Band gap, mean nearest-neighbour distance and effective hole mass across crystals that contain oxygen

What this table holds is the band gap, mean nearest-neighbour distance and effective hole mass of 11 crystals that contain oxygen. None of it is measured: every value comes from PBEsol+U calculations run in SIESTA 5.4.2.

```
crystal             band gap (eV)  mean nearest-neighbour distance (Å)  hole mass (mₑ)
MgWO4 (Cmcm)                4.594                                1.832             1.5
NaReO4 (I4_1/a)             3.496                                1.867             2.9
Ti2SnPb3O9 (Cmmm)           2.542                                2.118             0.5
TiSnPb2O6 (R3m)             2.493                                2.092             0.7
TiSnPb2O6 (Imm2)            2.404                                2.086             0.6
Li6CoO4 (P4_2/nmc)          2.386                                1.935             2.9
Ti2N2O (Cmc2_1)             2.195                                1.864             2.1
MgTiO3 (R3m)                2.070                                1.904             1.5
TiSnPb2O6 (P4mm)            1.734                                2.098             0.7
LiLaV2O7 (I-4m2)            0.736                                1.909             1.3
GaIn2Cu3O6 (P-3m1)          0.415                                1.919             2.6
```

If you run down the column, MgWO4 has the largest band gap at 4.594 eV, and GaIn2Cu3O6 has the smallest at 0.415 eV. In this table the mean nearest-neighbour distance and the band gap don't show any clear relation to each other.